**Crystals that contain phosphorus and their calculated Debye temperature, minimum direct gap and volume per atom**

The following table summarises the Debye temperature, minimum direct gap and volume per atom of 8 crystals that contain phosphorus, each calculated with PW91 as implemented in SIESTA 5.4.2.

```
crystal,structure,elastic Debye temperature (K),minimum direct gap (eV),volume per atom (Å³)
Li3P,Fm-3m,659.7,3.0,13.5
Al4As3P,Cm,417.1,1.8,23.1
KMgP,P4/nmm,357.5,1.7,25.5
Mg3P2,P-3m1,432.2,1.7,20.1
MgSiP2,I-42d,463.1,1.4,21.6
Al3P2N,I-4m2,601.6,0.8,17.1
InP,wurtzite,290.5,0.5,26.8
AlIn2SbP2,I-4m2,279.5,0.3,27.5
```

At the two ends of the range in Debye temperature are Li3P, with 659.7 K, and AlIn2SbP2, with 279.5 K. Looking down the table, one sees that the Debye temperature mostly runs opposite to the volume per atom: crystals with a larger volume per atom usually have a lower Debye temperature. A comparison of MgSiP2 with Mg3P2 runs against this tendency: MgSiP2 has a larger volume per atom (21.6 Å³ against 20.1 Å³), and yet its Debye temperature, 463.1 K, is higher than the 432.2 K of Mg3P2.